# Calculated volume per atom and density for crystals that contain gold

This report covers 16 crystals that contain gold. Their volume per atom and density were obtained from PBE calculations carried out with VASP 6.6.1. The mean atomic mass is included for reference and is simply worked out from the formula of each crystal.

| crystal | volume per atom (Å³) | mean atomic mass (u) | density (g/cm³) |
|---|---|---|---|
| K5Au (P-6m2) | 69.64 | 65.4 | 1.56 |
| Ba3Au (Cu3Au type) | 43.94 | 152.2 | 5.75 |
| Ca4Au (Pm-3m) | 39.13 | 71.5 | 3.03 |
| HoAuCl4 (P4/mmm) | 37.58 | 84.0 | 3.71 |
| Ag2Au (Pn-3m) | 36.08 | 137.6 | 6.33 |
| AuSb (zinc blende) | 29.98 | 159.4 | 8.83 |
| AuSiSb3 (cubic perovskite) | 27.64 | 118.1 | 7.09 |
| TaAuSb4 (F-43m) | 25.49 | 144.2 | 9.39 |
| Au2I (R-3m) | 25.31 | 173.6 | 11.39 |
| Au2S3 (P-3m1) | 20.40 | 98.0 | 7.98 |
| Ta2Au (cubic Laves) | 18.87 | 186.3 | 16.39 |
| Al2Au (antifluorite) | 18.52 | 83.6 | 7.50 |
| LiAu (NiAs type) | 18.13 | 102.0 | 9.34 |
| AuSi3 (Cu3Au type) | 16.35 | 70.3 | 7.14 |
| Be3Au2 (P-3m1) | 14.00 | 84.2 | 9.99 |
| Cu2Au (cubic Laves) | 13.95 | 108.0 | 12.86 |

Sorted from the highest density to the lowest density, the list starts with Ta2Au at 16.39 g/cm³ and ends with K5Au at 1.56 g/cm³. If you compare two crystals from the table, the one with the higher density usually has the smaller volume per atom.

The tendency does not hold for TaAuSb4 and AuSi3. The density of TaAuSb4 is higher, 9.39 g/cm³ compared with 7.14 g/cm³, but its volume per atom, 25.49 Å³, is larger than that of AuSi3, 16.35 Å³. The atoms of TaAuSb4 are heavier on average than those of AuSi3 (144.2 u against 70.3 u). That is enough to make TaAuSb4 denser, even though each atom takes up more room.